Calculated mean nearest-neighbour distance, work function and density of states near the Fermi level for films that contain carbon

This page collects 9 films that contain carbon together with their mean nearest-neighbour distance, work function and density of states near the Fermi level, which we calculated with PBEsol using Quantum ESPRESSO.

```json
[
  {"crystal": "TiNbAlC(10-10)", "crystal structure": "P-3m1", "film": "10.6 Å", "mean nearest-neighbour distance (Å)": 2.269, "work function (eV)": 3.90, "DOS within 0.2 eV of the Fermi level (states/eV per atom)": 0.6},
  {"crystal": "Zr3CN2(001)", "crystal structure": "I4/mmm", "film": "13.8 Å", "mean nearest-neighbour distance (Å)": 2.252, "work function (eV)": 2.54, "DOS within 0.2 eV of the Fermi level (states/eV per atom)": 0.3},
  {"crystal": "Zr6CN5(010)", "crystal structure": "Cmmm", "film": "13.7 Å", "mean nearest-neighbour distance (Å)": 2.235, "work function (eV)": 2.39, "DOS within 0.2 eV of the Fermi level (states/eV per atom)": 0.3},
  {"crystal": "Ti4Al2CN(10-10)", "crystal structure": "P-3m1", "film": "5.2 Å", "mean nearest-neighbour distance (Å)": 2.198, "work function (eV)": 4.26, "DOS within 0.2 eV of the Fermi level (states/eV per atom)": 0.8},
  {"crystal": "Hf4C3N(11-20)", "crystal structure": "R-3m", "film": "8.1 Å", "mean nearest-neighbour distance (Å)": 2.198, "work function (eV)": 3.62, "DOS within 0.2 eV of the Fermi level (states/eV per atom)": 0.3},
  {"crystal": "Nb2CN(11-20)", "crystal structure": "P-3m1", "film": "10.5 Å", "mean nearest-neighbour distance (Å)": 2.130, "work function (eV)": 4.11, "DOS within 0.2 eV of the Fermi level (states/eV per atom)": 0.6},
  {"crystal": "TaW2C3(11-20)", "crystal structure": "P-6m2", "film": "8.8 Å", "mean nearest-neighbour distance (Å)": 2.117, "work function (eV)": 4.53, "DOS within 0.2 eV of the Fermi level (states/eV per atom)": 0.5},
  {"crystal": "Ta2NbCN2(010)", "crystal structure": "Amm2", "film": "13.7 Å", "mean nearest-neighbour distance (Å)": 2.060, "work function (eV)": 4.50, "DOS within 0.2 eV of the Fermi level (states/eV per atom)": 0.4},
  {"crystal": "Ti2CN(10-10)", "crystal structure": "R-3m", "film": "4.3 Å", "mean nearest-neighbour distance (Å)": 1.962, "work function (eV)": 4.03, "DOS within 0.2 eV of the Fermi level (states/eV per atom)": 0.6}
]
```

There is a general tendency for the mean nearest-neighbour distance to be smaller in crystals whose work function is larger, with some exceptions. The tendency does not hold for TiNbAlC(10-10) and Zr6CN5(010). Although the work function of TiNbAlC(10-10) is larger (3.90 eV against 2.39 eV), its mean nearest-neighbour distance is larger than that of Zr6CN5(010) (2.269 Å against 2.235 Å). A further exception is found in Ti4Al2CN(10-10) and Ti2CN(10-10), where Ti4Al2CN(10-10) has the larger work function of the two (4.26 eV versus 4.03 eV) while its mean nearest-neighbour distance (2.198 Å) is larger than that of Ti2CN(10-10) (1.962 Å).